For 12 crystals of space group P-4m2 that contain nitrogen, bulk modulus, minimum optical phonon frequency, formation energy and shear modulus were calculated with PET-OMat-S, using UPET 0.3.1. The results are tabulated below.

| crystal | bulk modulus (GPa) | min. optical phonon at Γ (cm⁻¹) | formation energy (eV/atom) | shear modulus (GPa) |
|---|---|---|---|---|
| GaAlN2 | 180.19 | 250.8 | −0.98 | 115.24 |
| ScInN2 | 125.50 | 156.4 | −0.81 | 45.62 |
| NbFeN2 | 89.08 | 142.3 | −0.44 | 24.17 |
| ScAl5N6 | 178.30 | 127.1 | −1.44 | 95.39 |
| Zr8N5 | 164.33 | 115.7 | −1.44 | 82.71 |
| Y2AlInN4 | 119.44 | 101.0 | −0.99 | 45.32 |
| Pt2NCl | 120.85 | 100.1 | 0.30 | 23.65 |
| Cd2Co3Ni3N2 | 181.51 | 97.2 | −0.03 | 75.34 |
| KLiSnN2 | 52.05 | 86.7 | −0.10 | 21.27 |
| V3Ga2Fe3N2 | 150.66 | 84.0 | −0.44 | 67.88 |
| ScIn5N6 | 122.35 | 64.0 | −0.24 | 52.21 |
| LiAgPbN2 | 69.57 | 12.1 | 0.58 | 15.43 |

In most pairs of crystals, the one with the higher formation energy has the lower shear modulus. An exception: Cd2Co3Ni3N2 has a higher formation energy than Y2AlInN4 (−0.03 eV/atom, −0.99 eV/atom), while its shear modulus of 75.34 GPa is higher than the 45.32 GPa of Y2AlInN4. A further case runs against the trend. Zr8N5 has a formation energy of −1.44 eV/atom and a shear modulus of 82.71 GPa, while GaAlN2 has −0.98 eV/atom and 115.24 GPa, so GaAlN2 has the higher formation energy of the two, yet its shear modulus is higher. The formation energy of GaAlN2 and Y2AlInN4 is almost equal, −0.98 eV/atom and −0.99 eV/atom. Their shear modulus differs clearly: 115.24 GPa against 45.32 GPa.